**Crystals of two elements: heat capacity at 300 K, mean nearest-neighbour distance and Poisson's ratio**

The table below lists the heat capacity at 300 K, mean nearest-neighbour distance and Poisson's ratio of 9 crystals of two elements, all calculated with r2SCAN in VASP.

```
crystal  structure  isobaric heat capacity at 300 K (J/(K·mol of atoms))  mean nearest-neighbour distance (Å)  Poisson's ratio
Sc7Ti        P-6m2                                                  25.0                                 3.16           0.2835
CaF2          Pnma                                                  22.3                                 2.32           0.3179
OsRe          Pmma                                                  24.5                                 2.69           0.2534
Os7Re        P-6m2                                                  24.2                                 2.68           0.2366
MoP      NiAs type                                                  22.1                                 2.46           0.2168
AlNi          C2/m                                                  22.5                                 2.44           0.2899
HfO2      P4_2/nmc                                                  19.2                                 2.05           0.3458
PtW           Pmma                                                  24.6                                 2.74           0.2885
CdO       P4_2/mnm                                                  21.2                                 2.17           0.4372
```

Looking at the Poisson's ratio, the two ends are CdO (0.4372) and MoP (0.2168). Crystals with a larger mean nearest-neighbour distance mostly have a lower Poisson's ratio. Sc7Ti and MoP depart from this pattern. The mean nearest-neighbour distance is larger for Sc7Ti (3.16 Å) than for MoP (2.46 Å), yet the Poisson's ratio of Sc7Ti, at 0.2835, is higher than the 0.2168 found for MoP.